Calculated longitudinal speed of sound and minimum optical phonon frequency of crystals of space group Imma

Using UPET 0.3.1 and PET-OMat-S, we obtained the longitudinal speed of sound and minimum optical phonon frequency of 8 crystals of space group Imma, listed in the table that follows.

\begin{tabular}{lrr}
\hline
crystal & longitudinal speed of sound (km/s) & min. optical phonon at Γ (cm⁻¹) \\
\hline
PtSnSe4 & 3.19 & 54 \\
CeFeRu & 3.78 & 86 \\
CeCrRu & 3.99 & -92 \\
ZnSnH6 & 4.25 & -78 \\
AlCuPt & 4.58 & -82 \\
Co2PtO4 & 4.96 & 132 \\
TiTaMo & 5.20 & 131 \\
TiCoCu & 5.70 & -78 \\
\hline
\end{tabular}

The minimum optical phonon frequency and the longitudinal speed of sound vary largely independently of each other across the table. The minimum optical phonon frequency is highest for Co2PtO4 (132 cm⁻¹) and lowest for CeCrRu (-92 cm⁻¹). Negative entries in the phonon table denote imaginary frequencies, which indicate that the structure is not stable in this form.